### Results for crystals that contain phosphorus: elastic constant C11, elastic constant C33, density of states near the Fermi level and elastic constant C13

This table gives calculated values of the elastic constant C11, elastic constant C33, density of states near the Fermi level and elastic constant C13 for 10 crystals that contain phosphorus. All calculations were carried out with PBEsol in VASP 6.6.1.

```json
[
  {"crystal": "AlSb2P2N", "structure": "P3m1", "C11 (GPa)": 115.14, "C33 (GPa)": 92.01, "DOS within 0.2 eV of the Fermi level (states/eV per atom)": 0.280, "C13 (GPa)": 28},
  {"crystal": "GaInSbP", "structure": "R3m", "C11 (GPa)": 106.66, "C33 (GPa)": 114.85, "DOS within 0.2 eV of the Fermi level (states/eV per atom)": 0.151, "C13 (GPa)": 30},
  {"crystal": "GaIn3Sb2P2", "structure": "R3m", "C11 (GPa)": 94.82, "C33 (GPa)": 107.13, "DOS within 0.2 eV of the Fermi level (states/eV per atom)": 0.038, "C13 (GPa)": 31},
  {"crystal": "BaNbPO2", "structure": "P4/mmm", "C11 (GPa)": 259.23, "C33 (GPa)": 248.64, "DOS within 0.2 eV of the Fermi level (states/eV per atom)": 0.264, "C13 (GPa)": 46},
  {"crystal": "AlIn2SbP2", "structure": "P-3m1", "C11 (GPa)": 117.71, "C33 (GPa)": 109.89, "DOS within 0.2 eV of the Fermi level (states/eV per atom)": 0.365, "C13 (GPa)": 54},
  {"crystal": "HfTiPC", "structure": "P4/mmm", "C11 (GPa)": 321.27, "C33 (GPa)": 487.10, "DOS within 0.2 eV of the Fermi level (states/eV per atom)": 0.376, "C13 (GPa)": 58},
  {"crystal": "AlB4As2P3", "structure": "R3m", "C11 (GPa)": 250.19, "C33 (GPa)": 318.51, "DOS within 0.2 eV of the Fermi level (states/eV per atom)": 0.072, "C13 (GPa)": 63},
  {"crystal": "BaFe2P2", "structure": "I4/mmm", "C11 (GPa)": 207.39, "C33 (GPa)": 118.73, "DOS within 0.2 eV of the Fermi level (states/eV per atom)": 0.494, "C13 (GPa)": 65},
  {"crystal": "TaNbMoP3", "structure": "R3", "C11 (GPa)": 316.27, "C33 (GPa)": 438.36, "DOS within 0.2 eV of the Fermi level (states/eV per atom)": 0.419, "C13 (GPa)": 171},
  {"crystal": "VP", "structure": "NiAs type", "C11 (GPa)": 244.24, "C33 (GPa)": 377.07, "DOS within 0.2 eV of the Fermi level (states/eV per atom)": 0.606, "C13 (GPa)": 173}
]
```

The elastic constant C11 ranges from 94.82 GPa for GaIn3Sb2P2 to 321.27 GPa for HfTiPC. On the whole, the elastic constant C11 is higher where the elastic constant C33 is higher. The trend does not hold everywhere. Compare VP and BaNbPO2, with an elastic constant C33 of 377.07 GPa and 248.64 GPa respectively. Although VP has the higher elastic constant C33, its elastic constant C11 of 244.24 GPa is lower than the 259.23 GPa found for BaNbPO2. The mean elastic constant C11 is 108.58 GPa among the 4 crystals that contain antimony and 266.43 GPa among the remainder.